# A look at the elastic constant C13, basal-plane lattice thermal conductivity at 300 K, density and maximum zone-centre phonon frequency without LO shift of crystals that contain oxygen

The table below lists the elastic constant C13, basal-plane lattice thermal conductivity at 300 K, density and maximum zone-centre phonon frequency without LO shift of 10 crystals that contain oxygen. I calculated all values with PET-OMat-S in UPET.

| crystal | structure | C13 (GPa) | basal-plane lattice thermal conductivity at 300 K (W/(m K)) | density (g/cm³) | max. phonon at Γ, no LO shift (cm⁻¹) |
|---|---|---|---|---|---|
| AlBO3 | R-3c | 86.00 | 35.23 | 3.50 | 1217.74 |
| SiO2 | P3_221 | 15.87 | 4.45 | 2.50 | 1134.12 |
| SiO2 | rutile | 178.68 | 51.46 | 4.13 | 900.21 |
| LiSnBO4 | I-4 | 56.57 | 8.02 | 4.13 | 886.75 |
| MgSiO3 | R3c | 105.48 | 15.13 | 3.86 | 813.03 |
| GeO2 | rutile | 145.80 | 26.93 | 5.93 | 780.96 |
| SnO2 | rutile | 126.81 | 28.57 | 6.61 | 704.08 |
| LaScO3 | P-6m2 | 44.07 | 7.29 | 4.08 | 642.95 |
| Mg3Zn2O5 | R-3m | 76.83 | 8.07 | 4.77 | 638.48 |
| ScGaIn2O6 | P-6m2 | 101.31 | 11.09 | 5.79 | 626.16 |

The highest basal-plane lattice thermal conductivity at 300 K in the table belongs to SiO2 (rutile), at 51.46 W/(m K), and the lowest to SiO2 (P3_221), at 4.45 W/(m K). I see a general tendency for the basal-plane lattice thermal conductivity at 300 K to be higher when the elastic constant C13 is higher. It is a tendency, not a law. The tendency does not hold for MgSiO3 compared with AlBO3. Although the elastic constant C13 of MgSiO3 is higher (105.48 GPa against 86.00 GPa), its basal-plane lattice thermal conductivity at 300 K, 15.13 W/(m K), is lower than the 35.23 W/(m K) of AlBO3. Here only one element changes, going down a group, and the basal-plane lattice thermal conductivity at 300 K shows no steady trend: SiO2 (rutile) 51.46 W/(m K), GeO2 26.93 W/(m K), SnO2 28.57 W/(m K).